# Crystals with the half-Heusler structure: longitudinal speed of sound, shear modulus and minimum optical phonon frequency

The table lists the longitudinal speed of sound, shear modulus and minimum optical phonon frequency of 9 crystals with the half-Heusler structure, calculated with LDA in SIESTA.

<table>
<tr><th>crystal</th><th>longitudinal speed of sound (km/s)</th><th>shear modulus (GPa)</th><th>min. optical phonon at Γ (cm⁻¹)</th></tr>
<tr><td>NaAlGe</td><td>5.533</td><td>37.5</td><td>244.09</td></tr>
<tr><td>ZrPtGe</td><td>4.972</td><td>65.6</td><td>184.00</td></tr>
<tr><td>VIrSi</td><td>5.802</td><td>80.9</td><td>260.72</td></tr>
<tr><td>ZnGaAu</td><td>3.465</td><td>10.6</td><td>162.05</td></tr>
<tr><td>NbNiSi</td><td>6.822</td><td>83.0</td><td>271.69</td></tr>
<tr><td>LiAlGe</td><td>6.405</td><td>56.6</td><td>306.48</td></tr>
<tr><td>LiCdN</td><td>5.030</td><td>34.2</td><td>330.15</td></tr>
<tr><td>TiNiGe</td><td>6.453</td><td>91.6</td><td>255.34</td></tr>
<tr><td>HfPtGe</td><td>4.567</td><td>69.8</td><td>178.63</td></tr>
</table>

Of all entries, the minimum optical phonon frequency of LiCdN was highest (330.15 cm⁻¹), and that of ZnGaAu was lowest (162.05 cm⁻¹). A higher longitudinal speed of sound generally went together with a higher minimum optical phonon frequency. Against this tendency, the minimum optical phonon frequency of TiNiGe (255.34 cm⁻¹) was lower than that of LiCdN (330.15 cm⁻¹), even though its longitudinal speed of sound was higher (6.453 km/s against 5.030 km/s). A similar longitudinal speed of sound did not mean a similar minimum optical phonon frequency: ZrPtGe and LiCdN had 4.972 km/s and 5.030 km/s, yet 184.00 cm⁻¹ and 330.15 cm⁻¹.